For each of 6 crystals of two elements, Fermi velocity and net spin moment per atom are given. These were obtained with vdW-DF-cx, run in VASP 6.6.1. Relaxation of the structures was done earlier, with PBEsol, a different method.

| crystal | structure | mean Fermi velocity (×10⁵ m/s) | net moment per atom (μB) |
|---|---|---|---|
| FeCo | CsCl type | 3.507 | 2.24 |
| AlFe3 | Fm-3m | 2.355 | 1.45 |
| CoNi3 | Cmmm | 2.428 | 0.87 |
| CoCu | Cmmm | 3.131 | 0.79 |
| AlCo | R-3m | 3.453 | 0.30 |
| Cr3Si | Fm-3m | 2.954 | 0.16 |

FeCo has the largest net spin moment per atom in the table, at 2.24 μB. Cr3Si has the smallest, at 0.16 μB. The net spin moment per atom and the Fermi velocity vary independently of each other in this set, as far as can be seen.